We calculated the Young's modulus, density of states near the Fermi level and mean nearest-neighbour distance of 8 crystals that contain lithium with LDA, using SIESTA 5.4.2, and collect the results here.

```
crystal,structure,Young's modulus (GPa),DOS within 0.2 eV of the Fermi level (states/eV per atom),mean nearest-neighbour distance (Å)
Li2Y,cubic Laves,28,0.86,3.01
LiGa2Rh,Heusler,111,0.38,2.58
Li2CdSi,Heusler,69,0.31,2.67
Li2CdPb,Heusler,64,0.30,2.87
Li2AgGe,Heusler,74,0.27,2.62
LiAu,CsCl type,62,0.24,2.62
LiGa2Ni,Heusler,140,0.23,2.50
Li2MgPb,Heusler,58,0.23,2.89
```

As a rule, the mean nearest-neighbour distance is smaller where the Young's modulus is higher, with some exceptions. Compare Li2CdSi and LiAu. The Young's modulus is higher for Li2CdSi (69 GPa against 62 GPa), but the mean nearest-neighbour distance of Li2CdSi is larger (2.67 Å against 2.62 Å), contrary to the trend. In this table, LiGa2Ni has the highest Young's modulus, at 140 GPa, and Li2Y the lowest, at 28 GPa.